### The Poisson's ratio and Young's modulus of crystals of space group Pm

None of the numbers in this table were measured. They are the Poisson's ratio and Young's modulus of 16 crystals of space group Pm, computed with PET-OMat-S in UPET 0.3.1.

\begin{tabular}{lrr}
\hline
crystal & Poisson's ratio & Young's modulus (GPa) \\
\hline
ZnHg5Se5S & 0.34 & 42.04 \\
Ti3Co2Pt2Si & 0.38 & 127.16 \\
Fe2Te3Se & 0.24 & 170.23 \\
Nb2Mo2Se5S & 0.25 & 90.05 \\
Ni3PtSi4 & 0.32 & 176.85 \\
InCuAg4Sn2 & 0.40 & 35.81 \\
PdIr3Ge4 & 0.32 & 176.57 \\
Si4GePbN8 & 0.29 & 192.25 \\
Ni3RuSi2Ge2 & 0.30 & 190.56 \\
AlGa3BiAs3 & 0.24 & 78.85 \\
CoPt7Si8 & 0.34 & 167.43 \\
Zr2HfNbSi4 & 0.24 & 237.22 \\
Ta3CrCN3 & 0.24 & 504.25 \\
SbAs3 & 0.23 & 67.67 \\
Cs4Sn3PbI12 & 0.29 & 11.79 \\
AlInB2N4 & 0.31 & 202.66 \\
\hline
\end{tabular}

Knowing the Young's modulus of a crystal here tells us little about its Poisson's ratio. The highest Poisson's ratio belongs to InCuAg4Sn2 (0.40), while SbAs3 has the lowest (0.23).